**A computational survey of degrees of spin polarisation near the Fermi level in crystals of space group P4/mmm**

Using SIESTA 5.4.2 at the RPBE level, we have calculated the degrees of spin polarisation near the Fermi level of 6 crystals of space group P4/mmm. The results are collected in the table below. The crystal structures had previously been relaxed with PBEsol. The column for mean atomic mass is taken from the formula and is not a result of the calculations.

```
crystal    mean atomic mass (u)  degree of spin polarisation (%)
Ca2NiCuO6                 29.84                               62
Ca2MnNiO6                 28.98                               52
MnAl2Ru                   52.49                               47
V2FeRu                    64.70                               41
Ta2FeRu                  129.70                               38
Nb2FeRu                   85.68                               32
```

In broad terms, the degree of spin polarisation near the Fermi level tends to be lower where the mean atomic mass is higher. Comparing Ca2NiCuO6 with Ca2MnNiO6 illustrates a departure from the trend. With a mean atomic mass of 29.84 u against 28.98 u, Ca2NiCuO6 might be expected to follow the pattern, yet its degree of spin polarisation near the Fermi level of 62 % is higher than the 52 % found for Ca2MnNiO6. For V2FeRu 41 %, Nb2FeRu 32 %, Ta2FeRu 38 %, where one element moves down its group while the rest of the composition is unchanged, the degree of spin polarisation near the Fermi level rises at some steps and falls at others. Among the 3 crystals that contain iron, the mean degree of spin polarisation near the Fermi level is 37 %. The remaining crystals have a mean of 54 %.